**Calculated values: band gap, mean nearest-neighbour distance and density of crystals that contain gallium**

For 15 crystals that contain gallium I calculated band gap, mean nearest-neighbour distance and density with HSE06. The runs were done in the unnamed code, and the results are in the table.

| crystal | structure | band gap (eV) | mean nearest-neighbour distance (Å) | density (g/cm³) |
|---|---|---|---|---|
| GaIn | Cmmm | 0.00 | 3.10 | 6.768 |
| Ga4Bi3Sb | P-43m | 0.00 | 2.71 | 6.828 |
| Ga2BiSb | P-4m2 | 0.00 | 2.69 | 6.411 |
| GaBi | zinc blende | 0.00 | 2.75 | 7.217 |
| MnGa4 | Im-3m | 0.00 | 2.42 | 6.364 |
| GaBi | rock salt | 0.00 | 2.96 | 8.896 |
| GaSb | rock salt | 0.00 | 2.87 | 6.744 |
| Ga3AsN2 | I-4m2 | 0.00 | 2.07 | 5.930 |
| GaAs | rock salt | 0.00 | 2.66 | 6.346 |
| GaP | rock salt | 0.00 | 2.56 | 5.001 |
| Ga7In | I4/mmm | 0.00 | 2.94 | 6.378 |
| Ga6SbAsP4 | C222 | 1.52 | 2.41 | 4.628 |
| Ga4InP5 | R3m | 2.01 | 2.38 | 4.252 |
| Li3AlGa2O6 | Cm | 2.84 | 1.79 | 3.711 |
| InGaZnO4 | R3m | 3.04 | 1.98 | 6.389 |

There is a positive tendency between mean nearest-neighbour distance and density. Where the mean nearest-neighbour distance is larger, the density is mostly higher too. The tendency breaks for GaP and InGaZnO4. Although the mean nearest-neighbour distance of GaP (2.56 Å) is larger than that of InGaZnO4 (1.98 Å), the density of GaP (5.001 g/cm³) is lower than that of InGaZnO4 (6.389 g/cm³). Ga7In and Ga4Bi3Sb are another exception: Ga7In has the larger mean nearest-neighbour distance (2.94 Å against 2.71 Å), yet its density is lower (6.378 g/cm³ against 6.828 g/cm³). For GaP 2.56 Å, GaAs 2.66 Å, GaSb 2.87 Å, GaBi (rock salt) 2.96 Å, where one element moves down its group, each step gives a larger value of mean nearest-neighbour distance.